**Calculated Debye temperature and bulk modulus of crystals that contain iodine**

For 19 crystals that contain iodine, the Debye temperature and bulk modulus were calculated in Quantum ESPRESSO 7.5 at the PBEsol level and are listed in the table.

| crystal | structure | elastic Debye temperature (K) | bulk modulus (GPa) |
|---|---|---|---|
| MgZr2IN3 | P4/mmm | 417.81 | 113 |
| ScCu2IN2 | P-6m2 | 361.32 | 110 |
| AgI | rock salt | 155.70 | 47 |
| AgI | wurtzite | 109.47 | 34 |
| Ca2AsI | R-3m | 247.15 | 34 |
| Li4IBr3 | Pm-3m | 253.32 | 27 |
| Li4H3I | Pm-3m | 397.93 | 26 |
| InTlAg2I4 | I422 | 123.81 | 24 |
| Li4HI3 | Pm-3m | 239.11 | 23 |
| Cu2HgI4 | I-42m | 130.42 | 21 |
| In2IBr | Amm2 | 136.21 | 21 |
| Na2ICl | P4/mmm | 203.97 | 20 |
| CsSnI3 | cubic perovskite | 125.81 | 18 |
| K5ICl4 | R-3m | 205.82 | 18 |
| RbI | CsCl type | 129.65 | 14 |
| Rb2IF | P4/mmm | 141.11 | 13 |
| RbI | rock salt | 109.89 | 11 |
| CsRb3I4 | Pm-3m | 104.83 | 11 |
| Cs2IBr | P4/mmm | 101.51 | 11 |

The bulk modulus mostly follows the Debye temperature. A crystal whose Debye temperature is higher usually also has a higher bulk modulus. The tendency does not hold for K5ICl4 and AgI (wurtzite). With a Debye temperature of 205.82 K against 109.47 K, K5ICl4 still has a bulk modulus of 18 GPa, which is lower than the 34 GPa of AgI (wurtzite).